## Crystals that contain cobalt: maximum atomic spin moments

For 18 crystals that contain cobalt we have calculated the maximum atomic spin moments with r2SCAN, using GPAW, and the results are collected in the following table. The mean atomic mass in the table is not a result of the calculations. It follows directly from the formula.

```
crystal      structure  max. spin moment of an atom (μB)  mean atomic mass (u)
Al2CoO4         spinel                              2.55                  25.3
KCoF3           P4/mmm                              2.68                  31.0
FeCoB             Fmmm                              2.44                  41.9
AlCo             P2_13                              0.93                  43.0
Rb2Co3S4          Fmmm                              1.00                  52.9
Al2Co5Cu3           Pm                              2.01                  53.9
Mn3GaCo4          Cmmm                              2.97                  58.8
TiNbCo4         P4_122                              1.58                  62.8
CoCu8           I4/mmm                              1.77                  63.0
Nb3Co3Si2Ge        P-6                              0.71                  64.9
MnCo2Se4          C2/m                              4.04                  69.8
Fe5Co2Ni2Pt       P4mm                              3.15                  71.0
HfCo3C           Pm-3m                              1.27                  73.5
MnCo2Sb        Heusler                              3.53                  73.6
CoCu2Sn        Heusler                              1.71                  76.2
CoRu         NiAs type                              1.86                  80.0
Cs2ScCoBr6       P-3m1                              1.90                  84.9
CoSb            P6/mmm                              0.60                  90.3
```

The largest maximum atomic spin moment in the table belongs to MnCo2Se4 (4.04 μB), the smallest to CoSb (0.60 μB). Between the mean atomic mass and the maximum atomic spin moment no clear relation can be seen in this table. In mean atomic mass, HfCo3C and MnCo2Sb are almost alike, at 73.5 u and 73.6 u. In maximum atomic spin moment they are not: HfCo3C has 1.27 μB, MnCo2Sb has 3.53 μB. Among the 3 crystals that contain manganese, the mean maximum atomic spin moment is 3.51 μB. The remaining crystals have a mean of 1.74 μB.